## Maximum zone-centre phonon frequency without LO shift and band gap, crystals of three elements

Listed here are 9 crystals of three elements and their maximum zone-centre phonon frequency without LO shift and band gap, each value calculated by GPAW with PBEsol.

| crystal | max. phonon at Γ, no LO shift (cm⁻¹) | band gap (eV) |
|---|---|---|
| Ga2InSb3 (I-4m2) | 210.2 | 0.00 |
| GaInTe2 (I4/mcm) | 222.2 | 0.00 |
| Ti2ZnSn (Pmmm) | 268.2 | 0.00 |
| Ba2ZrS4 (I4/mmm) | 364.8 | 0.47 |
| Ca3SeC (Pm-3m) | 386.4 | 0.00 |
| Na3ClO (Pm-3m) | 410.1 | 2.08 |
| Al4AsP3 (P-4m2) | 457.2 | 1.26 |
| Rb2SiF6 (Fm-3m) | 720.1 | 7.24 |
| NaHS (P2_1/m) | 2499.8 | 3.13 |

A higher maximum zone-centre phonon frequency without LO shift generally goes with a larger band gap here, though not in every case. Ca3SeC and Ba2ZrS4 go against this: Ca3SeC has the higher maximum zone-centre phonon frequency without LO shift (386.4 cm⁻¹ against 364.8 cm⁻¹) but the smaller band gap (0.00 eV against 0.47 eV). The highest maximum zone-centre phonon frequency without LO shift belongs to NaHS (2499.8 cm⁻¹), the lowest maximum zone-centre phonon frequency without LO shift to Ga2InSb3 (210.2 cm⁻¹).